**Computed values: band gaps of crystals that contain titanium**

Below you will find 11 crystals that contain titanium. Their band gaps were calculated with HSE06, and VASP was the program used. For the geometry, the structures were taken as relaxed earlier with PBEsol. Keep in mind that the mean atomic mass needs no calculation of this kind, since the formula already fixes it.

```
crystal            band gap (eV)  mean atomic mass (u)
Na2TiMoO6 (R3)               3.3                    29
NaTi2AsC (P4mm)              0.0                    41
BaSrTi2O6 (Cm)               3.5                    42
Ba2SrTi3O9 (P4mm)            3.3                    43
SrMgHfTiO6 (Pmmm)            3.6                    43
ZrTiCd2O6 (R3)               3.8                    46
CaZrTiPbO6 (Pm)              4.4                    48
HfTiO4 (I4_1/a)              4.9                    48
Hf3TiO8 (C222)               4.7                    59
ZrHf2TiS8 (I-42m)            1.5                    63
Hf2TiCrN4 (Pmm2)             0.0                    64
```

Within this table, knowing the mean atomic mass of a crystal does not help to predict its band gap in any clear way.